This table holds the volume per atom, formation energy and density that I calculated for 14 crystals of space group P-6m2. The calculations were done with PBE+D3(BJ) in GPAW 26.7.0.

\begin{tabular}{lrrr}
\hline
crystal & volume per atom (Å³) & formation energy (eV/atom) & density (g/cm³) \\
\hline
AlBSb2 & 28.99 & 1.0329 & 4.028 \\
VSbS4 & 19.23 & -0.4157 & 4.331 \\
AlB3Sb4 & 21.10 & 1.0164 & 5.374 \\
YVSe4 & 22.82 & -0.7965 & 5.527 \\
InTe & 34.76 & -0.2735 & 5.790 \\
VSbSe4 & 22.23 & -0.2637 & 6.083 \\
YNbTe2Se2 & 25.44 & -0.7719 & 6.472 \\
NbW3S8 & 17.65 & -1.0095 & 7.064 \\
VSbTe4 & 26.51 & -0.0685 & 7.132 \\
NbSbTe2Se2 & 24.21 & -0.3447 & 7.177 \\
TiWO4 & 11.37 & -2.1726 & 7.196 \\
BiSbTe4 & 30.80 & 0.0480 & 7.558 \\
TaW2MoSe8 & 20.13 & -0.6457 & 8.775 \\
TaAsI & 22.49 & -0.1393 & 9.421 \\
\hline
\end{tabular}

The highest density in the table belongs to TaAsI (9.421 g/cm³), the lowest to AlBSb2 (4.028 g/cm³). The density and the formation energy do not appear to be related in any clear way here. For the series VSbS4 4.331 g/cm³, VSbSe4 6.083 g/cm³, VSbTe4 7.132 g/cm³, in which one element moves down its group, I find that the density increases steadily.